Calculated product of resistivity and mean free path, density of states near the Fermi level and formation energy for crystals that contain carbon

This table gives calculated product of resistivity and mean free path, density of states near the Fermi level and formation energy of 11 crystals that contain carbon. The calculations were done with PBEsol in VASP 6.6.1.

| crystal | structure | resistivity × mean free path (×10⁻¹⁶ Ω m²) | DOS within 0.2 eV of the Fermi level (states/eV per atom) | formation energy (eV/atom) |
|---|---|---|---|---|
| Ta3VC2 | P3m1 | 30.45 | 0.33 | −0.586 |
| ZrTi2C3 | P-3m1 | 25.27 | 0.15 | −0.867 |
| Hf2GaC | R-3m | 16.51 | 0.27 | −0.813 |
| WMoSiC | P3m1 | 15.49 | 0.34 | −0.113 |
| Nb2VCN2 | Amm2 | 14.23 | 0.49 | −0.967 |
| TaMo2CN2 | P-6m2 | 13.07 | 0.31 | −0.752 |
| HfTaC2 | P-3m1 | 12.74 | 0.29 | −0.409 |
| HfTiAsC | P4/mmm | 12.19 | 0.41 | −0.379 |
| TaWMoC3 | R3 | 10.86 | 0.44 | −0.233 |
| RuWC | R3m | 10.54 | 0.61 | 0.164 |
| TiAlC2 | R-3m | 8.47 | 0.44 | −0.132 |

Ta3VC2 has the largest product of resistivity and mean free path in the table (30.45 ×10⁻¹⁶ Ω m²), and TiAlC2 has the smallest product of resistivity and mean free path (8.47 ×10⁻¹⁶ Ω m²). Crystals with higher densities of states near the Fermi level mostly have smaller products of resistivity and mean free path. Compare WMoSiC and HfTaC2. With 0.34 states/eV per atom, the density of states near the Fermi level of WMoSiC is higher than the 0.29 states/eV per atom of HfTaC2, yet its product of resistivity and mean free path, 15.49 ×10⁻¹⁶ Ω m², is larger than 12.74 ×10⁻¹⁶ Ω m².